The table lists 14 crystals that contain phosphorus. For each, it gives the transverse speed of sound and maximum zone-centre phonon frequency without LO shift. All values were calculated with PET-OMAD-S in UPET 0.3.1.

| crystal | structure | transverse speed of sound (km/s) | max. phonon at Γ, no LO shift (cm⁻¹) |
|---|---|---|---|
| CdSnBiP | R3m | 1.39 | 298.47 |
| K2AuP | Cmcm | 1.48 | 315.86 |
| In4Sb3P | Cm | 1.87 | 279.22 |
| Ga2In2Sb3P | R3m | 1.97 | 328.02 |
| In4BiP3 | I-42m | 2.11 | 316.40 |
| In3SbP2 | P3m1 | 2.16 | 310.16 |
| Ga4Cu2AsPSe4 | C222 | 2.41 | 345.50 |
| Ga5SbAsP3 | R3m | 2.76 | 359.46 |
| Al4SbAsP2 | Cm | 3.29 | 423.36 |
| Ga2PN | P3m1 | 3.36 | 549.87 |
| TaP2 | C2/m | 3.43 | 420.14 |
| Al2Ga2P3N | Pm | 3.72 | 569.40 |
| InB3P4 | P-4m2 | 4.31 | 746.99 |
| Al5B2P7 | R3m | 4.44 | 702.90 |

Al5B2P7 has the highest transverse speed of sound in the table, at 4.44 km/s. CdSnBiP has the lowest, at 1.39 km/s. There is a trend here. Where the transverse speed of sound is higher, the maximum zone-centre phonon frequency without LO shift is mostly higher as well. An exception is In3SbP2 compared with Ga2In2Sb3P. Its transverse speed of sound is higher: 2.16 km/s versus 1.97 km/s. Its maximum zone-centre phonon frequency without LO shift is lower: 310.16 cm⁻¹ versus 328.02 cm⁻¹. The mean transverse speed of sound is 3.82 km/s for the 3 crystals that contain aluminium. It is 2.48 km/s for the remaining ones.